The table lists the maximum atomic spin moment, volume per atom and formation energy of 11 crystals of space group P4/mmm that contain palladium. The values were calculated with PBE in the unnamed code. The column for mean atomic mass is taken from the formula of each crystal. It is not a calculated result.

| crystal | max. spin moment of an atom (μB) | volume per atom (Å³) | formation energy (eV/atom) | mean atomic mass (u) |
|---|---|---|---|---|
| V3Hg8Pd | 2.793 | 20.1 | 0.270 | 155 |
| CoNi6Pd | 1.877 | 11.5 | 0.013 | 65 |
| Fe4Co3Pd | 2.854 | 12.2 | 0.000 | 63 |
| Fe2CoPd | 2.887 | 12.7 | -0.026 | 69 |
| Fe5Co2Pd3 | 3.054 | 13.0 | -0.028 | 72 |
| Fe5Pd3Rh2 | 3.037 | 13.7 | -0.031 | 80 |
| Fe7Co4Pd3 | 3.067 | 12.6 | -0.043 | 68 |
| FePd3 | 3.377 | 14.7 | -0.087 | 94 |
| Mn2NiPd | 3.454 | 13.3 | -0.151 | 69 |
| Mn2PdIr | 3.290 | 14.1 | -0.204 | 102 |
| EuPd2As2 | 6.743 | 19.9 | -0.777 | 103 |

The maximum atomic spin moment of EuPd2As2 is 6.743 μB. This is the largest value in the table. The maximum atomic spin moment of CoNi6Pd is the smallest, at 1.877 μB. Crystals with a larger maximum atomic spin moment mostly have a lower formation energy. Compare V3Hg8Pd and CoNi6Pd. The maximum atomic spin moment is 2.793 μB for V3Hg8Pd and 1.877 μB for CoNi6Pd. The formation energy is 0.270 eV/atom for V3Hg8Pd and 0.013 eV/atom for CoNi6Pd. So V3Hg8Pd has the larger maximum atomic spin moment but the higher formation energy.

Calculations with PBE usually overestimate volumes slightly. This makes the densities slightly too low.